Below are the defect formation energy, maximum gap near the Fermi level and maximum shift of a host atom for 10 gallium interstitials. All values were calculated with PBEsol using VASP.

| crystal | crystal structure | defect | defect formation energy (eV) | max. gap near the Fermi level (eV) | max. shift of a host atom (Å) |
|---|---|---|---|---|---|
| Ga2CS | R3m | Ga interstitial, cell of 29 atoms | 3.769 | 0.3 | 0.243 |
| GaAlP2 | P-4m2 | Ga interstitial, cell of 33 atoms | 3.322 | 0.4 | 0.118 |
| GaInN2 | P-4m2 | Ga interstitial, cell of 33 atoms | 5.144 | 0.4 | 1.079 |
| Al5GaSb4P2 | Cm | Ga interstitial, cell of 37 atoms | 1.224 | 0.5 | 0.146 |
| GaP | zinc blende | Ga interstitial, cell of 33 atoms | 3.703 | 0.6 | 0.103 |
| AlGaIn2P4 | Pmm2 | Ga interstitial, cell of 33 atoms | 2.927 | 0.8 | 0.112 |
| AlGaIn2O6 | P-6m2 | Ga interstitial, cell of 31 atoms | 4.600 | 1.0 | 1.068 |
| AlGa3P4 | Pmm2 | Ga interstitial, cell of 33 atoms | 3.413 | 1.0 | 0.266 |
| GaAl3N4 | P3m1 | Ga interstitial, cell of 33 atoms | 9.096 | 1.2 | 0.822 |
| Al2GaAs3 | I-4m2 | Ga interstitial, cell of 31 atoms | 2.682 | 1.2 | 0.158 |

In most cases, a crystal with a higher defect formation energy also has a larger maximum shift of a host atom. The tendency does not hold for the Ga interstitial in GaP and the Ga interstitial in Al2GaAs3: the Ga interstitial in GaP has the higher defect formation energy, 3.703 eV against 2.682 eV, but a smaller maximum shift of a host atom, 0.103 Å against 0.158 Å. The 5 crystals that contain phosphorus have a mean maximum shift of a host atom of 0.149 Å. For the others, the mean is 0.674 Å. Of all the crystals listed, the Ga interstitial in GaInN2 has the largest maximum shift of a host atom (1.079 Å) and the Ga interstitial in GaP the smallest (0.103 Å). Here the defects are treated as neutral, with their energies given for exchange of atoms with the pure elements.